Point defects in crystals that contain gallium compared by change in volume per atom, distance to the site's neighbours and maximum atomic spin moment

The table below lists 8 point defects in crystals that contain gallium with their change in volume per atom, distance to the site's neighbours and maximum atomic spin moment, all calculated with PBE in Quantum ESPRESSO.

```
crystal    crystal structure                      defect  change in volume (%)  mean distance to neighbours (Å)  max. spin moment of an atom (μB)
ScGa2InO6              P-3m1   P-doped, cell of 30 atoms                 6.825                           2.5368                             0.305
AlGa2InO6                 R3  Cd-doped, cell of 40 atoms                 0.475                           2.2710                             0.109
LaGaO3                  R-3c  Zn-doped, cell of 30 atoms                 0.681                           2.0535                             0.116
Al2GaInN4                 Pm                     12.5% C                 2.023                           2.0171                             0.316
Ga2InN3               P6_3mc  Fe-doped, cell of 36 atoms                 0.102                           2.0161                             3.441
GaInN2                    Cm  Fe-doped, cell of 36 atoms                 0.130                           1.9902                             3.393
YGa6InN8               P-42m  Co-doped, cell of 32 atoms                -0.209                           1.9864                             2.539
Al5GaN6                 P3m1                     5.56% C                 1.072                           1.9722                             0.344
```

Of all the crystals listed, Fe-doped Ga2InN3 has the largest maximum atomic spin moment at 3.441 μB, while Cd-doped AlGa2InO6 has the smallest at 0.109 μB. Broadly speaking, the crystals whose distance to the site's neighbours is larger are the ones whose maximum atomic spin moment is smaller. One exception is Fe-doped Ga2InN3 compared with Al5GaN6 with 5.56% C: Fe-doped Ga2InN3 has the larger distance to the site's neighbours of the two (2.0161 Å against 1.9722 Å), yet its maximum atomic spin moment is larger (3.441 μB against 0.344 μB). Among the 3 crystals that contain oxygen, the mean maximum atomic spin moment comes to 0.177 μB. The other crystals reach a mean of 2.007 μB.